## Properties of crystals that contain titanium: product of resistivity and mean free path, degree of spin polarisation near the Fermi level and maximum atomic spin moment

The following entries cover 10 crystals that contain titanium. Their product of resistivity and mean free path, degree of spin polarisation near the Fermi level and maximum atomic spin moment are calculated values, obtained with PBE in VASP 6.6.1.

```
crystal            resistivity × mean free path (×10⁻¹⁶ Ω m²)  degree of spin polarisation (%)  max. spin moment of an atom (μB)
TiAlSb2 (P-4m2)                                          36.5                               92                              0.80
TiAlAs2 (P-4m2)                                          26.3                               83                              0.73
TiAlP2 (P-4m2)                                           21.8                               67                              0.64
Ti2CrCN2 (P-3m1)                                         13.1                               13                              2.41
TiAu (Pmma)                                              12.7                               27                              0.70
Ti2Ag (P6_3/mmc)                                         11.6                               19                              0.77
Ti2AlCo (P4/mmm)                                         10.7                               10                              0.37
TiGa2Ag (Heusler)                                        10.3                               47                              0.73
TiCoPtMo (F-43m)                                          9.4                               32                              0.41
TiTaAg2 (P4/mmm)                                          7.9                                4                              0.59
```

At one end of the range stands TiAlSb2, with a product of resistivity and mean free path of 36.5 ×10⁻¹⁶ Ω m². At the other stands TiTaAg2, with 7.9 ×10⁻¹⁶ Ω m². Crystals with a higher degree of spin polarisation near the Fermi level tend to have a larger product of resistivity and mean free path as well, although the relation is not strict. The tendency does not hold for TiGa2Ag and Ti2CrCN2. With a degree of spin polarisation near the Fermi level of 47 %, TiGa2Ag exceeds Ti2CrCN2 (13 %), while its product of resistivity and mean free path of 10.3 ×10⁻¹⁶ Ω m² is smaller than the 13.1 ×10⁻¹⁶ Ω m² of Ti2CrCN2. In the series TiAlP2 21.8 ×10⁻¹⁶ Ω m², TiAlAs2 26.3 ×10⁻¹⁶ Ω m², TiAlSb2 36.5 ×10⁻¹⁶ Ω m², only one element changes, moving down a group, and the product of resistivity and mean free path rises at each step. Averaged over the 4 crystals that contain aluminium, the product of resistivity and mean free path is 23.8 ×10⁻¹⁶ Ω m². The remaining crystals average 10.8 ×10⁻¹⁶ Ω m².